Calculated volume per atom and density of crystals of three elements

Using MACE with MACE-MPA-0, the volume per atom and density were calculated for 12 crystals of three elements, and the results are gathered in the table. The mean atomic mass in the table requires no calculation, since it follows from the formula.

```
crystal	volume per atom (Å³)	density (g/cm³)	mean atomic mass (u)
Hf2VRh (Cmmm)	17.60	12.051	127.7
HfGeSe (P4/nmm)	18.87	9.685	110.0
V2InC (P6_3/mmc)	13.47	7.050	57.2
In3SbN2 (Imm2)	20.61	6.637	82.4
SrWO4 (I4_1/a)	15.44	6.013	55.9
Y2TeO2 (I4/mmm)	19.27	5.815	67.5
BaCaGa4 (Pmmm)	26.33	4.797	76.0
EuAl2Si2 (P-3m1)	21.38	4.072	52.4
SrAl2Ge2 (P-3m1)	23.42	4.067	57.4
Si5GeSn2 (P3m1)	24.38	3.836	56.3
Ca2Ti2O5 (P4/mmm)	12.54	3.766	28.4
Na5InS4 (P2_1/m)	24.18	2.458	35.8
```

Looking down the table, the crystals with a higher density mostly show a higher mean atomic mass as well. V2InC does not fit this tendency: its density is higher than that of BaCaGa4 (7.050 g/cm³ against 4.797 g/cm³), yet its mean atomic mass is lower (57.2 u against 76.0 u). Although the atoms of BaCaGa4 are heavier than those of V2InC, BaCaGa4 is less dense. Its volume per atom of 26.33 Å³, compared with 13.47 Å³ for V2InC, explains this fully, because density is mean atomic mass over volume per atom. The density spans from 2.458 g/cm³ for Na5InS4 up to 12.051 g/cm³ for Hf2VRh.